## Table of change in volume per atom, substitution energy and distance to the site's neighbours: point defects in crystals that contain molybdenum

The table lists change in volume per atom, substitution energy and distance to the site's neighbours for 8 point defects in crystals that contain molybdenum. All values were calculated with r2SCAN+D3(BJ) in VASP.

| crystal | crystal structure | defect | change in volume (%) | substitution energy (eV) | mean distance to neighbours (Å) |
|---|---|---|---|---|---|
| WMoS4 | R3m | Sb-doped, cell of 24 atoms | 2.82 | 2.6 | 2.76 |
| Mo2Se3S | P3m1 | I-doped, cell of 24 atoms | 1.65 | 1.7 | 2.77 |
| MoTeSe | Pm | Br-doped, cell of 24 atoms | 1.25 | -0.4 | 2.72 |
| ZrMoS4 | P-6m2 | Se-doped, cell of 24 atoms | 0.95 | 0.2 | 2.57 |
| WMoSeS3 | P3m1 | Nb-doped, cell of 24 atoms | 0.34 | -1.0 | 2.45 |
| WMoTe2Se2 | P3m1 | V-doped, cell of 24 atoms | -0.55 | -0.6 | 2.58 |
| Mo4TeSe4S3 | Pm | As-doped, cell of 24 atoms | -0.98 | 1.5 | 2.52 |
| WMo3Te8 | Pm | Sb-doped, cell of 24 atoms | -2.44 | 0.9 | 2.74 |

Of all entries, I-doped Mo2Se3S shows the largest distance to the site's neighbours (2.77 Å) and Nb-doped WMoSeS3 the smallest (2.45 Å). Sorting by substitution energy brings out a trend. A higher substitution energy generally means a larger distance to the site's neighbours. Against the trend, As-doped Mo4TeSe4S3 has a higher substitution energy than Br-doped MoTeSe, 1.5 eV against -0.4 eV, and a distance to the site's neighbours that is smaller, 2.52 Å against 2.72 Å. Each defect is neutral, and its energy counts atoms exchanged with the pure elements.